This table gives calculated values of the change in volume per atom, maximum gap near the Fermi level and distance to the site's neighbours for 12 point defects in crystals that contain silicon, obtained with PBE in Quantum ESPRESSO 7.5.

| crystal | crystal structure | defect | change in volume (%) | max. gap near the Fermi level (eV) | mean distance to neighbours (Å) |
|---|---|---|---|---|---|
| Si7Ge5 | P3m1 | P-doped, cell of 36 atoms | -0.24 | 0.4 | 2.4002 |
| Si6GeC5 | P31m | Sn-doped, cell of 36 atoms | 2.31 | 1.4 | 2.2011 |
| Si2GeN4 | Pm | 25% Sb | 7.98 | 0.7 | 2.0869 |
| Si2PbC3 | Imm2 | Ge-doped, cell of 30 atoms | 1.05 | 0.8 | 2.0021 |
| SiC | R-3m | As-doped, cell of 28 atoms | 0.45 | 0.3 | 1.9976 |
| Si4SnC5 | P3m1 | 5% B | 1.01 | 1.0 | 1.9731 |
| Si3Ge3N8 | P-6 | 12.5% O | 3.87 | 2.1 | 1.9584 |
| SiO2 | P4_2/mnm | F-doped, −3.6% biaxial strain in the (001) plane, cell of 24 atoms | 3.07 | 4.7 | 1.9381 |
| Hf3Si3N8 | R3 | 12.5% C | 2.26 | 1.0 | 1.9088 |
| Si3N4 | I-43d | O-doped, cell of 28 atoms | 0.92 | 3.6 | 1.8355 |
| Si2N2O | Cmc2_1 | C-doped, cell of 30 atoms | 1.44 | 3.4 | 1.8196 |
| TiSiO4 | C2 | 12.5% F | 3.79 | 3.9 | 1.7749 |

As a rule, a larger maximum gap near the Fermi level goes with a smaller distance to the site's neighbours, though not in every case. Compare Sn-doped Si6GeC5 (maximum gap near the Fermi level 1.4 eV, distance to the site's neighbours 2.2011 Å) with As-doped SiC (maximum gap near the Fermi level 0.3 eV, distance to the site's neighbours 1.9976 Å). The maximum gap near the Fermi level is larger for Sn-doped Si6GeC5, but the distance to the site's neighbours is larger, contrary to the tendency.